## Minimum direct gap and volume per atom of crystals that contain sodium

For 13 crystals that contain sodium, minimum direct gap and volume per atom were computed using PBEsol in VASP 6.6.1, and the results are collected below.

| crystal | structure | minimum direct gap (eV) | volume per atom (Å³) |
|---|---|---|---|
| Na4HgAs2 | R-3m | 0.688 | 27.914 |
| NaLiB2C2 | P-6m2 | 0.954 | 8.477 |
| NaBr2Cl | P4/mmm | 1.173 | 31.485 |
| NaCu3O2 | R-3m | 1.283 | 14.303 |
| Na6BiSbO8 | P2 | 1.343 | 12.733 |
| NaAgO | I4/mmm | 1.433 | 16.931 |
| NaGaSe2 | I-42d | 1.737 | 26.116 |
| Na2HgI4 | I-4 | 2.226 | 41.671 |
| CsNaS | P4/nmm | 2.647 | 29.296 |
| NaHS | Pbcm | 3.005 | 16.434 |
| NaC | I4_1/acd | 3.396 | 17.624 |
| NaLaZr2O6 | Pmm2 | 3.619 | 13.911 |
| Na6AlGaF12 | R-3m | 5.654 | 12.899 |

Here the volume per atom gives no useful hint about the minimum direct gap. Between Na4HgAs2 (0.688 eV) and Na6AlGaF12 (5.654 eV) lies the whole spread of minimum direct gap in this table. Na6BiSbO8 and Na6AlGaF12 have nearly the same volume per atom (12.733 Å³ and 12.899 Å³) but clearly different minimum direct gaps: 1.343 eV and 5.654 eV.